# Minimum direct gaps across crystals of space group P-3

Below are minimum direct gaps of 8 crystals of space group P-3. None of the values is measured. They were computed in Quantum ESPRESSO with PBE. The formula determines the mean atomic mass. No calculation was involved.

```
crystal      mean atomic mass (u)  minimum direct gap (eV)
TiTl2As2S6                     73                      1.1
K2Sr2Si2O7                     32                      3.2
K2Si2Pb2O7                     51                      3.3
Li2MgPbP2O8                    31                      4.9
BaNa2MgP2O8                    28                      5.3
CaLi2MgP2O8                    19                      5.7
SrLi2MgP2O8                    23                      5.8
BaLi2MgP2O8                    26                      5.9
```

The largest minimum direct gap belongs to BaLi2MgP2O8, at 5.9 eV. The smallest belongs to TiTl2As2S6, at 1.1 eV. Sorting by mean atomic mass roughly reverses the order by minimum direct gap. The crystals with a higher mean atomic mass mostly show a smaller minimum direct gap.

BaLi2MgP2O8 goes against this trend. Its mean atomic mass is higher than that of CaLi2MgP2O8, 26 u against 19 u. Yet its minimum direct gap is larger, 5.9 eV against 5.7 eV. The 5 crystals that contain phosphorus have a mean minimum direct gap of 5.5 eV. The others average 2.5 eV. Take CaLi2MgP2O8 5.7 eV, SrLi2MgP2O8 5.8 eV, BaLi2MgP2O8 5.9 eV. Only one element differs, each a row further down the same group. The minimum direct gap grows at every step.